**Calculated basal-plane phonon-limited hole mobility at 300 K, Poisson's ratio and basal-plane phonon-limited electron mobility at 300 K of crystals of space group R3m that contain phosphorus**

Listed below are the basal-plane phonon-limited hole mobility at 300 K, Poisson's ratio and basal-plane phonon-limited electron mobility at 300 K of 6 crystals of space group R3m that contain phosphorus, as calculated with PBEsol in Quantum ESPRESSO 7.5. The mobility also draws on other calculations: HSE06 bands from VASP, and GGA electron–phonon couplings from Quantum ESPRESSO.

| crystal | basal-plane phonon-limited hole mobility at 300 K (cm²/(V s)) | Poisson's ratio | basal-plane phonon-limited electron mobility at 300 K (cm²/(V s)) |
|---|---|---|---|
| AlInP2 | 221.86 | 0.2853 | 279 |
| GaInP2 | 283.43 | 0.2717 | 2395 |
| InBSbP | 1174.01 | 0.2486 | 260 |
| AlBP2 | 369.26 | 0.2271 | 393 |
| GaBP2 | 723.95 | 0.2095 | 451 |
| GaAlP2 | 159.67 | 0.2594 | 282 |

The Poisson's ratio is highest for AlInP2 (0.2853) and lowest for GaBP2 (0.2095). Crystals with a higher basal-plane phonon-limited hole mobility at 300 K tend to have a lower Poisson's ratio.

An exception to this tendency is provided by AlInP2 and GaAlP2: AlInP2 has the higher basal-plane phonon-limited hole mobility at 300 K of the two (221.86 cm²/(V s) against 159.67 cm²/(V s)), yet its Poisson's ratio (0.2853) is higher than that of GaAlP2 (0.2594). When the table is divided into the 3 crystals that contain boron and the others, mean Poisson's ratios of 0.2284 and 0.2721 are found, respectively.